Values of ionisation energy, band gap and electron affinity across films with (001) faces that contain oxygen

For 13 films with (001) faces that contain oxygen, the ionisation energy, band gap and electron affinity were calculated with RPBE using VASP 6.6.1 and are given below. Before the calculations, each crystal structure was relaxed with PBEsol.

```
crystal         crystal structure                     film  ionisation energy (eV)  band gap (eV)  electron affinity (eV)
SiGeO4(001)                  P2_1                   14.0 Å                    7.92           2.78                    5.14
SnO2(001)                    Pa-3                   10.2 Å                    7.20           0.73                    6.47
TiGe2O6(001)                   C2                    5.8 Å                    7.10           2.46                    4.65
Hf3Ge2O10(001)                  –   8 Å, Ge at the surface                    6.87           2.67                    4.20
Ti5S2O8(001)                    –   12 Å, S at the surface                    6.80           0.97                    5.83
Al4SiO8(001)                 C2/m                   22.1 Å                    6.40           2.74                    3.65
GaInO3(001)                  C2/m                   11.8 Å                    6.33           0.69                    5.64
Sc2TaNbO8(001)               Immm                    3.4 Å                    6.24           2.14                    4.10
Ti5Se2O8(001)                   –  12 Å, Se at the surface                    6.06           0.50                    5.57
TiO2(001)                       –   12 Å, O at the surface                    6.00           1.43                    4.57
HfO2(001)                       –   8 Å, Hf at the surface                    5.04           3.16                    1.88
Zr2Hf3O10(001)                  –   8 Å, Zr at the surface                    4.89           3.03                    1.87
Hf3W2O10(001)                   –    8 Å, W at the surface                    3.66           0.34                    3.32
```

Crystals with a higher ionisation energy tend to have a larger electron affinity as well. The trend does not hold for Hf3Ge2O10(001) and Ti5Se2O8(001). Although the ionisation energy of Hf3Ge2O10(001) is higher (6.87 eV versus 6.06 eV), its electron affinity, 4.20 eV, is smaller than that of Ti5Se2O8(001), 5.57 eV.

For the 4 crystals that contain hafnium, the ionisation energy averages 5.12 eV, compared with 6.67 eV for the rest. The ionisation energy of Al4SiO8(001), 6.40 eV, is close to that of GaInO3(001), 6.33 eV. Their electron affinities, 3.65 eV and 5.64 eV, are not.